For 20 crystals that contain tantalum, the table gives the minimum optical phonon frequency and volume per atom as calculated in UPET 0.3.1 at the PET-OMAD-S level. The mean atomic mass is not a calculated result. It follows directly from the formula.

```
crystal     structure  mean atomic mass (u)  min. optical phonon at Γ (cm⁻¹)  volume per atom (Å³)
TaV4Mo          F-43m                 80.11                           160.15                  14.2
TaPO4            Cmmm                 45.99                           154.67                   9.5
TaAlO4       I4_1/amd                 45.32                           134.89                  10.6
Ta2SiGe          Pmm2                115.65                           125.30                  16.1
Hf2TaC3          C2/m                 95.66                           117.60                  11.7
LiTaO3         P6_322                 47.18                           113.59                   9.8
Ti5Ta           P-62m                 70.05                           110.64                  16.9
TaNbBiAs         Imm2                139.44                            96.15                  19.7
Ta2AlW       P4_2/mmc                143.18                            86.50                  16.4
TiTa2NbAl8       Imm2                 59.88                            85.94                  15.8
Hf4Ta5VSi6         P3                114.89                            61.44                  16.3
Ta2ZnSn          Pmmm                136.50                            13.86                  17.4
TaSi3SnC3        P3m1                 52.49                           -32.72                  13.7
Ta5As6       P6_3/mcm                123.12                           -59.13                  17.9
ScTaCdAs         Pmmn                103.31                           -62.71                  20.0
LuTaO4       I4_1/amd                 69.99                           -64.58                  14.2
TaV3C4           Cmmm                 47.73                           -67.84                   9.3
Hf2TaVSi4        Pmmm                 87.65                           -81.58                  15.6
Ta2NbSi2C5       Imm2                 57.10                           -94.27                  10.1
Ta2Nb2V3N7       C2/m                 57.04                          -161.69                   9.7
```

Knowing the mean atomic mass of a crystal in this table tells little about its minimum optical phonon frequency. The mean atomic mass hardly separates LiTaO3 (47.18 u) from TaV3C4 (47.73 u). Their minimum optical phonon frequencies, 113.59 cm⁻¹ and -67.84 cm⁻¹, are clearly apart.

The table lists imaginary phonon frequencies as negative numbers. Where one appears, the structure is not stable in this form.